The following table contains the formation energy and volume per atom of 15 crystals of space group P-3m1. These values were obtained by calculation with MACE-MPA-0+D3(BJ), run in MACE 0.3.16.

```
crystal     formation energy (eV/atom)  volume per atom (Å³)
ZnAl2GeO6                      -2.3360                  10.4
HfSiO4                         -2.9863                  22.7
Sn5Se2S8                       -0.5172                  23.0
Sc2GaInSe6                     -0.9118                  25.6
LaScO3                         -3.5567                  13.6
ZrHf3Se8                       -1.3725                  24.1
Gd2O3                          -3.6898                  14.1
Bi4Sb2Se3                      -0.1960                  29.7
Sc2InN3                        -1.3460                  11.7
SiGeO4                         -2.2834                  19.0
TiSi3O8                        -2.9405                  18.7
ZrSn4Se10                      -0.5997                  25.5
HfSn4S10                       -0.7816                  22.0
LaTiO3                         -3.1223                  13.0
Lu2O3                          -3.8793                  12.4
```

The largest volume per atom in the table was that of Bi4Sb2Se3 (29.7 Å³), and the smallest was that of ZnAl2GeO6 (10.4 Å³). The table showed a tendency for the formation energy to be higher in crystals where the volume per atom was larger.

One exception was HfSiO4, whose volume per atom of 22.7 Å³ was larger than the 11.7 Å³ of Sc2InN3, while its formation energy, -2.9863 eV/atom, was lower than that of Sc2InN3, -1.3460 eV/atom. Another such case was found for Gd2O3 and ZnAl2GeO6. Of the two, Gd2O3 had the larger volume per atom, at 14.1 Å³ compared with 10.4 Å³ for ZnAl2GeO6, but its formation energy was lower, at -3.6898 eV/atom against -2.3360 eV/atom. The 5 crystals that contain selenium had a mean volume per atom of 25.6 Å³, compared with 15.8 Å³ for the others. Although their volume per atom was almost identical, 22.7 Å³ for HfSiO4 and 23.0 Å³ for Sn5Se2S8, the two differed clearly in formation energy, with -2.9863 eV/atom against -0.5172 eV/atom.